**Table of calculated formation energy and mean nearest-neighbour distance: crystals that contain silicon**

For 20 crystals that contain silicon, the formation energy and mean nearest-neighbour distance were calculated with SevenNet-0, using SevenNet. The results are given in the table below. The mean atomic mass in the table is not a result of the calculations. It follows directly from the formula.

| crystal | structure | formation energy (eV/atom) | mean atomic mass (u) | mean nearest-neighbour distance (Å) |
|---|---|---|---|---|
| Li2CdSi | Heusler | -0.14 | 39 | 2.7420 |
| SiO2 | P2_1 | -2.84 | 20 | 1.6201 |
| Si5C | P3m1 | 0.24 | 25 | 2.1235 |
| HfTaSi2Ge2 | C2 | -0.42 | 93 | 2.6636 |
| NiRuSi4 | R-3m | -0.40 | 45 | 2.3717 |
| Si3GeSn4 | Pm | 0.13 | 79 | 2.5502 |
| HfSi3O8 | C2/m | -2.75 | 33 | 1.8227 |
| TiPtSiGe | Pm | -0.58 | 86 | 2.5697 |
| SnSiO4 | Pmma | -2.00 | 35 | 1.7169 |
| Ca2FeMoSi2 | P-4m2 | -0.42 | 48 | 2.6207 |
| ZrSi2GeO8 | I-4m2 | -2.46 | 29 | 1.7124 |
| HfSiSn2O8 | Cmm2 | -2.32 | 48 | 1.9262 |
| Ni3PtSi4 | Pm | -0.55 | 60 | 2.3277 |
| Pt2Si | Pnma | -0.64 | 139 | 2.4155 |
| Y5Si3 | P6_3/mcm | -0.74 | 66 | 2.9512 |
| TiSi | rock salt | -0.48 | 38 | 2.5503 |
| TiSi3O8 | C2 | -2.89 | 22 | 1.6417 |
| Si2GeSnO8 | Immm | -2.06 | 31 | 1.8441 |
| Si3Sn | P3m1 | 0.13 | 51 | 2.4190 |
| TiSi | Pnma | -0.81 | 38 | 2.4875 |

The mean nearest-neighbour distance and the mean atomic mass mostly move in the same direction. A crystal with a larger mean nearest-neighbour distance usually also has a higher mean atomic mass. Compare Li2CdSi and Pt2Si: the mean nearest-neighbour distance is larger for Li2CdSi (2.7420 Å as opposed to 2.4155 Å), yet the mean atomic mass of Li2CdSi is lower, at 39 u against 139 u. Of the crystals in the table, Y5Si3 has the largest mean nearest-neighbour distance, at 2.9512 Å, and SiO2 has the smallest, at 1.6201 Å. Not all of these crystals are known to be makeable. Some exist only on paper, and calculations of this kind do not settle the question.